We calculated the maximum gap near the Fermi level, change in volume per atom and distance to the site's neighbours of 9 point defects in crystals that contain germanium with PBEsol, using VASP. The results are summarized in the table.

| crystal | crystal structure | defect | max. gap near the Fermi level (eV) | change in volume (%) | mean distance to neighbours (Å) |
|---|---|---|---|---|---|
| Li2TiGeO5 | P4/nmm | Ga-doped, cell of 36 atoms | 3.7 | 1.1 | 1.84 |
| Mg2TiGeO6 | R3 | Hf-doped, cell of 40 atoms | 3.3 | 1.4 | 2.07 |
| In2SiGeO7 | Cm | H-doped, cell of 33 atoms | 2.5 | 2.3 | 1.90 |
| SiGeO4 | P-42_1m | 12.5% N | 2.3 | 1.7 | 1.87 |
| Li2ZnGeO4 | Pc | 12.5% N | 1.9 | 1.5 | 1.98 |
| Si2Ge3SnN8 | Pm | Bi-doped, cell of 28 atoms | 1.2 | 2.7 | 2.16 |
| GeB12C2 | Cm | Hg-doped, cell of 30 atoms | 0.9 | 5.7 | 2.30 |
| GeSnO4 | Pmn2_1 | Sb-doped, cell of 24 atoms | 0.4 | 1.8 | 2.04 |
| Ge2SnTe2Se | P3m1 | Sb-doped, cell of 24 atoms | 0.2 | -1.5 | 2.77 |

Crystals with a larger distance to the site's neighbours tend to have a smaller maximum gap near the Fermi level. Compare Hf-doped Mg2TiGeO6 with SiGeO4 with 12.5% N: the distance to the site's neighbours is 2.07 Å for Hf-doped Mg2TiGeO6 and 1.87 Å for SiGeO4 with 12.5% N, so Hf-doped Mg2TiGeO6 has the larger distance to the site's neighbours. Its maximum gap near the Fermi level, however, is larger, 3.3 eV against 2.3 eV. The same kind of exception appears for Bi-doped Si2Ge3SnN8 and Sb-doped GeSnO4. Of the two, Bi-doped Si2Ge3SnN8 has the larger distance to the site's neighbours, 2.16 Å against 2.04 Å, but its maximum gap near the Fermi level is larger: 1.2 eV against 0.4 eV for Sb-doped GeSnO4.